Crystals of three elements: calculated volume per atom, maximum zone-centre phonon frequency without LO shift, elastic constant C11 and elastic constant C13

In this example we computed the volume per atom, maximum zone-centre phonon frequency without LO shift, elastic constant C11 and elastic constant C13 of 11 crystals of three elements. Every calculation used PET-OMat-S and was run in UPET.

```
crystal   structure  volume per atom (Å³)  max. phonon at Γ, no LO shift (cm⁻¹)  C11 (GPa)  C13 (GPa)
MnFe2Ni9      P-3m1                  11.1                                   292        332      88.67
Hf2V4C5        R-3m                  11.6                                   735        341     177.79
NiCuRu2        R-3m                  12.8                                   255        392     126.50
Ni3PtRu4     P4/mmm                  12.9                                   234        370     199.86
YHfN2        P4/mmm                  13.0                                   534        373      91.26
CdCo3O4        P3m1                  13.4                                   535        140      92.41
Ti2BrN        P-6m2                  13.7                                   426        288      31.31
CaClF        P4/nmm                  17.7                                   328         96      39.55
Cu5AuSn6      P-3m1                  20.1                                   218        104      51.43
CrAgSe2        R-3m                  20.2                                   234         97      49.13
Cs4PBr         R-3m                  54.4                                   173         13       4.81
```

The highest elastic constant C13 in the table belonged to Ni3PtRu4, with 199.86 GPa, and the lowest to Cs4PBr, with 4.81 GPa. When we sorted the crystals by elastic constant C13, the elastic constant C11 mostly rose along with it: where the elastic constant C13 was higher, the elastic constant C11 was usually higher too.

The trend did not hold for every pair. Hf2V4C5 had the higher elastic constant C13 (177.79 GPa against 91.26 GPa), yet its elastic constant C11 (341 GPa) was lower than that of YHfN2 (373 GPa). Likewise, Ni3PtRu4 had a higher elastic constant C13 than NiCuRu2 (199.86 GPa versus 126.50 GPa). Its elastic constant C11, however, was lower: we obtained 370 GPa for Ni3PtRu4 and 392 GPa for NiCuRu2. Among the crystals, 3 contain nickel. Their mean elastic constant C13 was 138.34 GPa, while the others had a mean elastic constant C13 of 67.21 GPa.